# Density and volume per atom across crystals of space group Ama2

The following table gives density and volume per atom for 15 crystals of space group Ama2. The values were obtained from PBE calculations performed with VASP.

| crystal | density (g/cm³) | volume per atom (Å³) |
|---|---|---|
| Si2GeC | 3.73 | 15.68 |
| In2CdTe4 | 5.40 | 37.44 |
| MgCoO2 | 3.80 | 12.58 |
| SiC | 2.93 | 11.35 |
| HfMnZn | 10.87 | 15.21 |
| Ni2CuSn | 9.24 | 13.46 |
| GaInCu2Se4 | 5.38 | 24.19 |
| Cu2ZnSnSe4 | 5.40 | 24.12 |
| BaTiSnPbO6 | 6.60 | 15.27 |
| MnZnW | 12.64 | 13.32 |
| VCr2Sn | 7.69 | 14.77 |
| SrCu2SnSe4 | 5.23 | 25.79 |
| MgCuO2 | 3.94 | 12.62 |
| VMnZn | 7.24 | 13.09 |
| MgMn2Ir | 8.99 | 15.07 |

The largest volume per atom in the table belongs to In2CdTe4 (37.44 Å³). The smallest belongs to SiC (11.35 Å³). For these crystals, volume per atom and density vary largely independently of one another. Mean atomic mass divided by volume per atom gives the density. When these are in u and Å³, respectively, the value in g/cm³ follows on multiplying by 1.6605. HfMnZn and BaTiSnPbO6 have nearly the same volume per atom (15.21 Å³ and 15.27 Å³) but clearly different values of density (10.87 g/cm³ and 6.60 g/cm³).